**Calculated outward shift of the neighbours, maximum shift of a host atom, maximum gap near the Fermi level and defect formation energy of point defects in crystals that contain germanium**

Listed are 14 point defects in crystals that contain germanium with their outward shift of the neighbours, maximum shift of a host atom, maximum gap near the Fermi level and defect formation energy, each calculated with PBEsol in the unnamed code.

\begin{tabular}{lrrrrrr}
\hline
crystal & crystal structure & defect & mean outward shift of neighbours (Å) & max. shift of a host atom (Å) & max. gap near the Fermi level (eV) & defect formation energy (eV) \\
\hline
MgCoGeO4 & Imma & Mg-on-Co antisite, cell of 28 atoms & 0.01 & 0.0 & 0.7 & -4.52 \\
Si2Ge & Cm & Ge-on-Si antisite (site 2 of 8), cell of 24 atoms & 0.03 & 0.0 & 0.4 & -0.03 \\
SiGe & C2/c & Ge-on-Si antisite, cell of 64 atoms & 0.04 & 0.0 & 0.4 & -0.01 \\
GeSe2 & Fdd2 & Se vacancy (site 2 of 3), cell of 35 atoms & -0.33 & 1.0 & 1.2 & 0.91 \\
GeSnSeS & R3m & Se vacancy, cell of 27 atoms & -0.01 & 0.4 & 0.2 & 2.15 \\
SiGe4SnN8 & R3m & N vacancy (next to 2 Ge, 1 Si and 1 Sn), cell of 27 atoms & -0.01 & 0.4 & 0.4 & 2.37 \\
Ge3N4 & Fd-3m & N vacancy, cell of 27 atoms & 0.00 & 0.1 & 0.8 & 2.37 \\
SiGe2SnO8 & P1 & O vacancy (site 7 of 8), cell of 35 atoms & -0.10 & 0.5 & 3.0 & 3.40 \\
Si2GeSnO8 & P1 & O vacancy (site 2 of 8), cell of 23 atoms & -0.14 & 0.5 & 3.5 & 3.51 \\
SiGeO4 & C2 & O vacancy (site 3 of 5), cell of 35 atoms & -0.31 & 0.7 & 4.0 & 3.83 \\
ZrHfGe2O8 & I-4 & O vacancy (site 2 of 2), cell of 23 atoms & -0.34 & 0.3 & 2.7 & 4.01 \\
ZnGeO3 & R-3 & Ge vacancy, cell of 39 atoms & 0.21 & 0.4 & 2.0 & 10.44 \\
Si2GeN4 & P2\_1/m & Si vacancy (site 2 of 2), cell of 41 atoms & 0.07 & 0.2 & 2.9 & 11.95 \\
GeO2 & P3\_121 & Ge vacancy, cell of 26 atoms & -0.21 & 0.6 & 1.7 & 12.07 \\
\hline
\end{tabular}

At the extremes of maximum gap near the Fermi level stand the O vacancy in SiGeO4 with 4.0 eV and the Se vacancy in GeSnSeS with 0.2 eV. The defect formation energy and the maximum gap near the Fermi level tend to increase together across the table. An exception is the Ge vacancy in GeO2: its defect formation energy is higher than that of the O vacancy in Si2GeSnO8 (12.07 eV against 3.51 eV), yet its maximum gap near the Fermi level is smaller (1.7 eV against 3.5 eV). Averaged over the 7 crystals that contain oxygen, the maximum gap near the Fermi level is 2.5 eV, against 0.9 eV for the rest. The defects carry no charge, and their energies assume exchange of atoms with the pure elements.